How crystals of space group I4/mmm that contain tungsten compare: density, elastic constant C33 and elastic constant C13

MACE was used to compute the density, elastic constant C33 and elastic constant C13 of 16 crystals of space group I4/mmm that contain tungsten with MACE-MPA-0. The table collects the results.

```json
[
  {"crystal": "HfW2N3", "density (g/cm³)": 14.692, "C33 (GPa)": 515.07, "C13 (GPa)": 217.48},
  {"crystal": "TaW2", "density (g/cm³)": 18.188, "C33 (GPa)": 544.65, "C13 (GPa)": 224.59},
  {"crystal": "W2MoN3", "density (g/cm³)": 13.421, "C33 (GPa)": 616.73, "C13 (GPa)": 255.62},
  {"crystal": "Nb2WMo2", "density (g/cm³)": 11.163, "C33 (GPa)": 487.14, "C13 (GPa)": 161.31},
  {"crystal": "WAs2", "density (g/cm³)": 10.364, "C33 (GPa)": 135.71, "C13 (GPa)": 118.74},
  {"crystal": "Hf2W3N5", "density (g/cm³)": 14.589, "C33 (GPa)": 401.59, "C13 (GPa)": 178.88},
  {"crystal": "Hf2WC3", "density (g/cm³)": 13.628, "C33 (GPa)": 692.58, "C13 (GPa)": 156.23},
  {"crystal": "TaCo2W2", "density (g/cm³)": 15.544, "C33 (GPa)": 373.04, "C13 (GPa)": 186.11},
  {"crystal": "AgW4", "density (g/cm³)": 17.116, "C33 (GPa)": 295.04, "C13 (GPa)": 169.71},
  {"crystal": "Zr2WC3", "density (g/cm³)": 9.221, "C33 (GPa)": 653.93, "C13 (GPa)": 153.03},
  {"crystal": "WSi2", "density (g/cm³)": 9.833, "C33 (GPa)": 671.40, "C13 (GPa)": 160.94},
  {"crystal": "TaNb2W2", "density (g/cm³)": 14.085, "C33 (GPa)": 426.50, "C13 (GPa)": 164.28},
  {"crystal": "V2WC3", "density (g/cm³)": 9.317, "C33 (GPa)": 625.89, "C13 (GPa)": 173.61},
  {"crystal": "Sr2WO4", "density (g/cm³)": 6.761, "C33 (GPa)": 171.43, "C13 (GPa)": 76.89},
  {"crystal": "TaCr2W2", "density (g/cm³)": 14.566, "C33 (GPa)": 463.73, "C13 (GPa)": 198.43},
  {"crystal": "TaW3Si8", "density (g/cm³)": 9.691, "C33 (GPa)": 650.25, "C13 (GPa)": 151.04}
]
```

At the top for density stands TaW2, with 18.188 g/cm³. At the bottom stands Sr2WO4, with 6.761 g/cm³. In most cases, the crystal with the higher elastic constant C13 also has the higher density. The tendency does not hold for W2MoN3 and AgW4. With 255.62 GPa against 169.71 GPa, W2MoN3 has the higher elastic constant C13, but with 13.421 g/cm³ against 17.116 g/cm³, its density is lower. V2WC3 and Hf2WC3 also go against the trend. V2WC3 has the higher elastic constant C13, 173.61 GPa against 156.23 GPa. Yet its density is lower, at 9.317 g/cm³ against 13.628 g/cm³.